The table lists the density of states near the Fermi level, formation energy, density and volume per atom of 10 crystals that contain aluminium. All values were calculated with PBE in CP2K.

\begin{tabular}{lrrrrr}
\hline
crystal & structure & DOS within 0.2 eV of the Fermi level (states/eV per atom) & formation energy (eV/atom) & density (g/cm³) & volume per atom (Å³) \\
\hline
Ta3AlC4 & Cmmm & 0.269 & -0.4609 & 11.949 & 10.733 \\
AlNi & Pnma & 0.390 & -0.5595 & 5.773 & 12.322 \\
Al2CuRh & P4/mmm & 0.307 & -0.6395 & 6.762 & 13.531 \\
Al2GaCo2 & P3m1 & 0.825 & -0.3655 & 5.875 & 13.653 \\
Al5CoIr & Cm & 0.448 & -0.3193 & 6.388 & 14.338 \\
Al3Cu2Pt & Fmm2 & 0.358 & -0.3208 & 7.676 & 14.534 \\
AlCuAgPt & Pmmm & 0.372 & -0.3475 & 10.973 & 14.886 \\
Al4CuRh & Cmmm & 0.417 & -0.3273 & 4.520 & 16.801 \\
NbAl & WC type & 0.699 & -0.1763 & 5.691 & 17.491 \\
AlGaBi2 & P4/mmm & 0.565 & 0.1945 & 8.143 & 26.237 \\
\hline
\end{tabular}

There is a tendency for the formation energy to increase with the volume per atom. An exception is Al2CuRh. Its volume per atom is larger than that of Ta3AlC4 (13.531 Å³ against 10.733 Å³), but its formation energy is lower: -0.6395 eV/atom against -0.4609 eV/atom. The volume per atom ranges from 10.733 Å³ for Ta3AlC4 to 26.237 Å³ for AlGaBi2. PBE usually gives volumes slightly larger than measured, and so densities slightly too low.